**Crystals that contain platinum: calculated volume per atom, formation energy and maximum zone-centre phonon frequency without LO shift**

Calculations with PET-OMAD-S, run in UPET, gave the volume per atom, formation energy and maximum zone-centre phonon frequency without LO shift of 10 crystals that contain platinum, which are listed in the table. Unlike the other columns, the mean atomic mass did not come from the calculations. It followed directly from the formula.

```
crystal     structure  volume per atom (Å³)  formation energy (eV/atom)  max. phonon at Γ, no LO shift (cm⁻¹)  mean atomic mass (u)
Pt6SbP           I4mm                  15.8                       -0.11                                 260.6                165.40
Pt2NCl          P-4m2                  15.0                        0.31                                 743.6                109.90
ZnCdPt2        P4/mmm                  15.3                       -0.45                                 209.8                141.99
PdPtTe4        P2_1/c                  23.8                       -0.27                                 170.5                135.32
TaPtRu2       Heusler                  14.9                       -0.05                                 162.4                144.54
Ta3Pt4         I4/mmm                  16.2                       -0.68                                 186.1                189.02
Pt2SiGe        Pmc2_1                  15.5                       -0.61                                 380.9                122.72
PdPtSi2        P2_1/m                  14.7                       -0.69                                 391.9                 89.42
ZnPt3      Cu3Au type                  14.5                       -0.32                                 192.3                162.66
Zn3Pt3Ge2         R3m                  16.3                       -0.24                                 237.8                115.83
```

The formation energy ranged from -0.69 eV/atom for PdPtSi2 to 0.31 eV/atom for Pt2NCl, so these two crystals had the lowest and the highest formation energy in the set. Comparing the volume per atom with the formation energy gave no clear pattern for the crystals in the table.